The table holds calculated band gaps for 8 crystals that contain oxygen. The method was HSE06@PBE, and the program was GPAW 26.7.0. The atomic positions and cells had already been relaxed with PBE. The mean atomic mass does not come from the calculations. It is found from the formula alone.

```
crystal,band gap (eV),mean atomic mass (u)
ZrHfPb2O6 (P4mm),3.226,78.01
LiLaHf3PbO9 (P3m1),6.035,68.83
SrZr2PbO6 (I-42m),4.620,57.33
TaSbO5 (Cmcm),2.644,54.67
Rb2TaNbO6 (I4mm),3.849,54.08
GeSn3O8 (P3),3.743,46.40
AgBO2 (I-42d),2.756,37.67
NbAsO5 (P4/nmm),5.217,35.40
```

Is the mean atomic mass related to the band gap here? The table shows no clear link. The band gap ranges from 2.644 eV for TaSbO5 to 6.035 eV for LiLaHf3PbO9.